For 18 point defects in crystals that contain nitrogen we give the change in volume per atom and maximum gap near the Fermi level. All values were computed with r2SCAN using the unnamed plane-wave code.

```
crystal    crystal structure                                              defect  change in volume (%)  max. gap near the Fermi level (eV)
Ca2NCl                  R-3m                          Ge-doped, cell of 28 atoms                   6.4                               1.091
AlGa7N8                   Cm                          Si-doped, cell of 48 atoms                   3.2                               1.053
CsCSN                   Pnma                                            12.5% Sb                   3.1                               2.529
YSc3InN5                 R3m                           S-doped, cell of 40 atoms                   2.4                               0.824
GaN              zinc blende                          As-doped, cell of 32 atoms                   2.2                               1.364
CuPN2                  I-42d                                            6.25% Mo                   1.8                               0.760
Al2GaInN4                 Cm                          Ge-doped, cell of 32 atoms                   1.5                               1.714
Mg2PN3                Cmc2_1                                            12.5% As                   1.3                               4.102
ScAl2InN4                I-4                          Sn-doped, cell of 32 atoms                   1.2                               2.446
Ga2InN3                 P3m1                          Pb-doped, cell of 36 atoms                   1.1                               0.501
Sc4AlN5                 I4/m                           C-doped, cell of 30 atoms                   0.9                               0.514
Si3Ge3N8                Imm2                          Ga-doped, cell of 28 atoms                   0.5                               2.633
Hf3N4                  I-43d                          Cu-doped, cell of 28 atoms                   0.1                               1.043
AlGa2N3               P6_3mc                          Si-doped, cell of 48 atoms                   0.0                               2.764
ZnSiN2                 I-42d                          Al-doped, cell of 32 atoms                  -0.1                               3.611
ScInN2                  R-3m  7.69% Ti, +1.6% biaxial strain in the (0001) plane                  -0.4                               1.698
YN                 rock salt                          Zr-doped, cell of 54 atoms                  -1.0                               0.552
Al5In3N8                  Pm                          Ti-doped, cell of 32 atoms                  -1.1                               2.186
```

At 4.102 eV, the maximum gap near the Fermi level of Mg2PN3 with 12.5% As is the largest in the table. That of Pb-doped Ga2InN3, 0.501 eV, is the smallest. Across this table, the maximum gap near the Fermi level gives no clear guide to the change in volume per atom.